# Crystals of space group R32: basal-plane product of resistivity and mean free path and bulk modulus

For 8 crystals of space group R32, the basal-plane product of resistivity and mean free path and bulk modulus were calculated at the PBEsol level in the unnamed plane-wave code. The results are tabulated below.

```
crystal  basal-plane product of resistivity and mean free path (×10⁻¹⁶ Ω m²)  bulk modulus (GPa)
IrRu5                                                                  5.842               356.6
VW2N3                                                                  7.202               394.6
VMo2N3                                                                 7.739               374.5
Si5Sn                                                                  9.079                85.3
PtRu5                                                                  9.114               340.3
InAu5                                                                 10.520               152.1
InAg5                                                                 11.507               110.2
Al5Mo                                                                 21.007               125.5
```

The basal-plane product of resistivity and mean free path was largest for Al5Mo (21.007 ×10⁻¹⁶ Ω m²) and smallest for IrRu5 (5.842 ×10⁻¹⁶ Ω m²). Crystals with a larger basal-plane product of resistivity and mean free path generally had a lower bulk modulus. The trend did not hold for InAu5 compared with Si5Sn. Although InAu5 had the larger basal-plane product of resistivity and mean free path (10.520 ×10⁻¹⁶ Ω m² versus 9.079 ×10⁻¹⁶ Ω m²), its bulk modulus (152.1 GPa) was higher than that of Si5Sn (85.3 GPa).